Calculated Young's modulus and Poisson's ratio of crystals of 5 elements

For 12 crystals of 5 elements, the Young's modulus and Poisson's ratio were calculated with PET-MAD-S 1.6 using UPET 0.3.1, and the results are given below. Mean atomic masses are taken from the formulas, while all other values are calculated.

| crystal | structure | Young's modulus (GPa) | mean atomic mass (u) | Poisson's ratio |
|---|---|---|---|---|
| Cd2Hg6Te6SeS | R3m | 32.0 | 144 | 0.370 |
| YSc4Al2InN8 | Cm | 134.1 | 34 | 0.348 |
| Mg2ZnCd2Hg3Te8 | Cm | 36.5 | 123 | 0.345 |
| CdCu2SnSe2S2 | Pc | 58.5 | 73 | 0.344 |
| ZnCd2HgTe2Se2 | Pc | 44.0 | 113 | 0.335 |
| Cu2HgSiSeS3 | Cm | 71.1 | 66 | 0.331 |
| Cs2AgBiI5Br | I4mm | 21.5 | 130 | 0.319 |
| Na2HgSiTeSe3 | Cm | 28.1 | 80 | 0.317 |
| Na4Ag4Te2SeS | I4mm | 40.1 | 74 | 0.314 |
| NaSc2AgTe2Se2 | P4/mmm | 84.1 | 79 | 0.287 |
| ZnAlInTe2S2 | C2 | 53.3 | 75 | 0.266 |
| Cs2LaYZn2Te6 | C2/m | 27.9 | 116 | 0.250 |

The data give no sign of a clear connection between Young's modulus and Poisson's ratio.